**Calculated density of states near the Fermi level and work function of films with (101) faces**

Scope: 9 films with (101) faces. Quantities: density of states near the Fermi level and work function. Method: HSE06, run in the unnamed plane-wave code. Structures: relaxed in advance with r2SCAN, not with the method used for these values.

```
crystal        crystal structure    film  DOS within 0.2 eV of the Fermi level (states/eV per atom)  work function (eV)
WMo8(101)                 I4/mmm   8.9 Å                                                        0.6               3.828
Nb8Au(101)                I4/mmm   6.4 Å                                                        0.8               3.706
VO2(101)                P4_2/mnm  11.9 Å                                                        0.1               5.605
Al3Fe4(101)               I4/mmm   8.7 Å                                                        0.3               3.825
Ta5W4Mo(101)              P4/mmm  12.6 Å                                                        0.6               4.004
TiNb2Mo3(101)             P4/mmm  12.0 Å                                                        0.8               3.584
Ti2Pd(101)                I4/mmm   8.8 Å                                                        0.7               3.205
NiPdSn4(101)              P4/mmm   7.3 Å                                                        0.4               4.471
NbRh(101)                 P4/mmm   9.1 Å                                                        0.6               4.549
```

Sorting by work function shows a tendency: a larger work function is usually paired with a lower density of states near the Fermi level. The tendency does not hold for NbRh(101) and Al3Fe4(101). Although NbRh(101) has the larger work function, 4.549 eV against 3.825 eV, its density of states near the Fermi level of 0.6 states/eV per atom is higher than the 0.3 states/eV per atom of Al3Fe4(101). Mean density of states near the Fermi level: 0.7 states/eV per atom for the 3 crystals that contain niobium, 0.5 states/eV per atom for the rest.